# Band gap and density computed for crystals of space group C2/c

Calculated band gap and density of 17 crystals of space group C2/c (LDA, SIESTA). The formula alone gives the mean atomic mass. It is not a calculated result. As is usual for LDA, the calculated band gaps fall short of measured ones.

```
crystal   mean atomic mass (u)  band gap (eV)  density (g/cm³)
Pd3Ir                    127.9          0.000            15.17
ZrTa2C3                   81.5          0.000            11.99
TiTaNbN3                  60.6          0.000            10.09
Ta2O5                     63.1          3.065             9.07
Pb3TeSe2                 151.2          0.331             8.47
YTaO4                     55.6          3.927             7.87
SbO2                      51.3          1.998             6.87
Sn3TeSe2                 106.9          0.000             6.40
ZrTi2N3                   38.2          0.000             6.30
SnF4                      38.9          2.289             6.00
Sc2InN3                   41.1          1.239             5.98
Nb2O5                     38.0          2.491             5.41
Sc2GaN3                   33.6          0.819             5.34
MgGeO3                    29.0          2.516             4.50
V2O5                      26.0          1.230             4.41
Sc2AlN3                   26.5          0.350             4.36
LiMgBO3                   15.0          4.904             2.88
```

The highest density belongs to Pd3Ir, at 15.17 g/cm³. The lowest density belongs to LiMgBO3, at 2.88 g/cm³. In most cases a crystal with a higher mean atomic mass also has a higher density. Pb3TeSe2 is an exception: its mean atomic mass is higher than that of ZrTa2C3 (151.2 u against 81.5 u), yet its density is lower (8.47 g/cm³ against 11.99 g/cm³). Despite heavier atoms, Pb3TeSe2 is less dense than ZrTa2C3. Each atom of Pb3TeSe2 takes up 29.65 Å³, each of ZrTa2C3 11.29 Å³, and this explains the difference. Another exception: Sn3TeSe2 exceeds TiTaNbN3 in mean atomic mass (106.9 u against 60.6 u), while its density of 6.40 g/cm³ is lower than the 10.09 g/cm³ of TiTaNbN3. Although its atoms are heavier, Sn3TeSe2 is the less dense of the two. Its volume per atom, 27.75 Å³ against 9.98 Å³ for TiTaNbN3, accounts for this. The series V2O5 4.41 g/cm³, Nb2O5 5.41 g/cm³, Ta2O5 9.07 g/cm³ changes one element down a group, and the density grows with each step.